Change in volume per atom and distance to the site's neighbours computed for point defects in crystals that contain sulfur

Values of change in volume per atom and distance to the site's neighbours for 16 point defects in crystals that contain sulfur follow. They were calculated with PBEsol in the unnamed plane-wave code.

```
crystal      crystal structure                                                            defect  change in volume (%)  mean distance to neighbours (Å)
Mg2Zn3S5                   R3m                                                            20% Br                  9.03                            2.764
CsAg3S2                   C2/m                                                            25% Cl                  2.02                            2.907
MgCu3Se2S2                P3m1                                        Bi-doped, cell of 32 atoms                  1.95                            2.635
Cd6Se5S                     R3                                        In-doped, cell of 24 atoms                  1.52                            2.652
MnHg2S3                  I-4m2                                        Tl-doped, cell of 24 atoms                  1.51                            2.670
CdAg2SnSeS3                 Cm                                        Hg-doped, cell of 32 atoms                  1.46                            2.584
Al2In2S5O                   C2                                                            25% Sn                  1.36                            2.626
Ag3AsS4                 Pmn2_1                                                          12.5% Bi                  1.23                            2.516
Cd5TeSeS3                  R3m                                         I-doped, cell of 40 atoms                  1.15                            2.973
BeCd3S4                  P-43m                                        Se-doped, cell of 32 atoms                  0.89                            2.265
ZnS                   wurtzite                                        Ag-doped, cell of 36 atoms                  0.70                            2.443
CuSbS2                    Pnma                                                          12.5% Ti                  0.67                            2.360
Ge2TeS                      Cm  P-doped, −2% biaxial strain in the (100) plane, cell of 36 atoms                  0.24                            2.499
ReMoTe2S2                 Imm2                                        Cl-doped, cell of 24 atoms                 -0.10                            2.374
CuAsS                     Pnma                                        Fe-doped, cell of 24 atoms                 -0.51                            2.227
InCdSbS                    R3m                                        Ag-doped, cell of 28 atoms                 -1.56                            2.630
```

A larger change in volume per atom tends to go with a larger distance to the site's neighbours, with some exceptions. Compared with Ag-doped InCdSbS, Se-doped BeCd3S4 has the larger change in volume per atom (0.89 % against -1.56 %), yet its distance to the site's neighbours of 2.265 Å is smaller than the 2.630 Å of Ag-doped InCdSbS.

The largest distance to the site's neighbours belongs to I-doped Cd5TeSeS3, at 2.973 Å. The smallest distance to the site's neighbours belongs to Fe-doped CuAsS, at 2.227 Å. The 3 crystals that contain copper have a mean distance to the site's neighbours of 2.407 Å, the others one of 2.608 Å.